# Computed maximum shift of a host atom, defect formation energy and outward shift of the neighbours: point defects in crystals that contain phosphorus

The table lists the maximum shift of a host atom, defect formation energy and outward shift of the neighbours of 14 point defects in crystals that contain phosphorus, as calculated with r2SCAN in the unnamed plane-wave code.

| crystal | crystal structure | defect | max. shift of a host atom (Å) | defect formation energy (eV) | mean outward shift of neighbours (Å) |
|---|---|---|---|---|---|
| Cu3PS4 | Pmn2_1 | Cu vacancy (site 2 of 2), cell of 31 atoms | 0.11 | 0.5 | -0.02 |
| Ba2MgP2 | Ibam | Mg vacancy, cell of 29 atoms | 0.52 | 3.0 | 0.19 |
| GaInP2 | P3m1 | P-on-In antisite, cell of 36 atoms | 0.25 | 2.1 | -0.10 |
| CaCuP | P6_3/mmc | P vacancy, cell of 23 atoms | 0.13 | 4.2 | 0.13 |
| GaIn2P3 | P3m1 | Ga-on-In antisite (site 1 of 4), cell of 36 atoms | 0.17 | -0.3 | -0.14 |
| Li3PS4 | I-42m | Li vacancy (site 2 of 2), cell of 31 atoms | 0.15 | 3.9 | -0.12 |
| Ta2Mo2AsP3 | Cm | Mo vacancy (site 1 of 2), cell of 23 atoms | 0.11 | 2.4 | -0.05 |
| Ca2Be4As3P | Cm | P-on-As antisite (site 3 of 3), cell of 50 atoms | 0.07 | -0.2 | -0.06 |
| Al3In3Sb2AsP3 | Pmm2 | In-on-Al antisite (next to 3 P and 1 Sb), cell of 48 atoms | 0.16 | 0.4 | 0.15 |
| Na4Mg4Sb3P | Cm | Sb-on-P antisite, cell of 48 atoms | 0.22 | 0.0 | 0.15 |
| Ta4As3P | C2 | Ta vacancy (site 1 of 3), cell of 31 atoms | 0.13 | 3.4 | -0.04 |
| Hf2AsP | P6_3/mmc | As-on-P antisite, cell of 32 atoms | 0.07 | 0.8 | 0.07 |
| Ca3Zn2Cu2P4 | P-3m1 | Ca-on-Zn antisite, cell of 44 atoms | 0.18 | -0.1 | 0.16 |
| TiP | rock salt | P vacancy, cell of 31 atoms | 0.16 | 2.2 | 0.16 |

The highest defect formation energy in the table is found for the P vacancy in CaCuP (4.2 eV), the lowest for the Ga-on-In antisite in GaIn2P3 (-0.3 eV). When the defect formation energy and the maximum shift of a host atom are compared across the table, no consistent relation is found. Only neutral defects are considered, and atoms are taken to be exchanged with the pure elements in the energies given.